# Crystals of space group P6_3/mmc, density of states near the Fermi level, longitudinal speed of sound, Young's modulus and elastic constant C11

Table of density of states near the Fermi level, longitudinal speed of sound, Young's modulus and elastic constant C11, calculated with r2SCAN in VASP, covering 7 crystals of space group P6_3/mmc.

```
crystal	DOS within 0.2 eV of the Fermi level (states/eV per atom)	longitudinal speed of sound (km/s)	Young's modulus (GPa)	C11 (GPa)
La	1.492	2.6	35	44
Sn	0.024	3.7	64	80
Pd	2.126	4.3	73	221
Ge	0.434	5.3	133	154
TiAs	0.467	6.3	199	203
Si	0.377	9.0	166	197
MoB2	0.183	9.4	555	532
```

There is a general tendency here for a higher longitudinal speed of sound to go with a higher Young's modulus. Against the trend, Si has a Young's modulus of 166 GPa, lower than the 199 GPa of TiAs, even though its longitudinal speed of sound of 9.0 km/s is higher than the 6.3 km/s of TiAs.